Here are 11 crystals with the hcp structure. For each one the table gives the Drude plasma energy and transverse speed of sound. These are calculated values, from PBEsol runs in GPAW.

```
crystal,Drude plasma energy (eV),transverse speed of sound (km/s)
Mg,7.71,3.4
Ti,3.94,3.1
Ir,9.39,2.7
Ru,8.92,4.1
Ag,9.08,1.8
Os,8.61,3.5
Li,6.48,3.1
Pb,8.94,1.0
K,4.27,1.2
Be,5.74,9.1
Cd,8.05,1.6
```

Of all the crystals here, Ir has the highest Drude plasma energy: 9.39 eV. At the other end sits Ti, with 3.94 eV. There is no clear link between Drude plasma energy and transverse speed of sound in this table.